# Comparison of formation energy and mean nearest-neighbour distance across crystals of four elements

For 9 crystals of four elements, we calculated the formation energy and mean nearest-neighbour distance with PBEsol in the unnamed code, and the results are collected below. The mean atomic mass was worked out from the formula of each crystal, not from the calculations.

```
crystal             mean atomic mass (u)  formation energy (eV/atom)  mean nearest-neighbour distance (Å)
Nb2Co2CuAg (Pmna)                   79.2                        0.19                                 2.48
In3Au2PdSn6 (Cm)                   129.8                       -0.12                                 2.80
ZnCd3Hg2Te6 (P3m1)                 130.8                       -0.29                                 2.77
Cd2Hg2TeSe3 (Pm)                   123.8                       -0.35                                 2.67
CdCoPt2O4 (P2/m)                    78.2                       -0.67                                 1.93
Sm2AgAuSb4 (P-4m2)                 136.6                       -0.69                                 3.00
Al2GaInS6 (Cm)                      43.1                       -0.80                                 2.30
Hf2CoNi3Si4 (Cm)                    70.4                       -0.82                                 2.35
K2TaBiO6 (Fm-3m)                    56.4                       -1.94                                 2.17
```

On the whole, crystals with a larger mean nearest-neighbour distance also have a higher mean atomic mass, though the trend is not strict. Comparing Al2GaInS6 and CdCoPt2O4 shows an exception. The mean nearest-neighbour distance is larger for Al2GaInS6 (2.30 Å) than for CdCoPt2O4 (1.93 Å). The mean atomic mass, however, is lower for Al2GaInS6 (43.1 u) than for CdCoPt2O4 (78.2 u). Of all the entries, Sm2AgAuSb4 comes out with the largest mean nearest-neighbour distance (3.00 Å) and CdCoPt2O4 with the smallest mean nearest-neighbour distance (1.93 Å).